Crystals of two elements: density and volume per atom

Calculated density and volume per atom are tabulated for 9 crystals of two elements. Calculations were done with PBE in the unnamed plane-wave code. No calculation was needed for the mean atomic mass, which follows directly from the formula.

| crystal | density (g/cm³) | mean atomic mass (u) | volume per atom (Å³) |
|---|---|---|---|
| B4N3 (P-6m2) | 2.13 | 12 | 9.49 |
| Be2Al (I4/mmm) | 2.14 | 15 | 11.63 |
| Al3H (Cu3Au type) | 2.29 | 20 | 14.84 |
| AlP3 (R-3) | 2.79 | 30 | 17.86 |
| Ta3S4 (R-3m) | 8.34 | 96 | 19.09 |
| WSi (CsCl type) | 12.30 | 106 | 14.30 |
| HgSe2 (R-3m) | 8.16 | 120 | 24.32 |
| BiAs (rock salt) | 8.59 | 142 | 27.45 |
| KOs3 (Fm-3m) | 15.61 | 152 | 16.21 |

At 27.45 Å³, the volume per atom of BiAs is the largest in the table. The smallest is that of B4N3, at 9.49 Å³. A tendency is seen: as the mean atomic mass rises, the volume per atom mostly rises with it. The trend is not followed by WSi and AlP3. The mean atomic mass of WSi is higher (106 u, against 30 u for AlP3), while the volume per atom of WSi, at 14.30 Å³, is smaller than the 17.86 Å³ of AlP3. With PBE, volumes usually come out slightly too large, which makes densities slightly too low.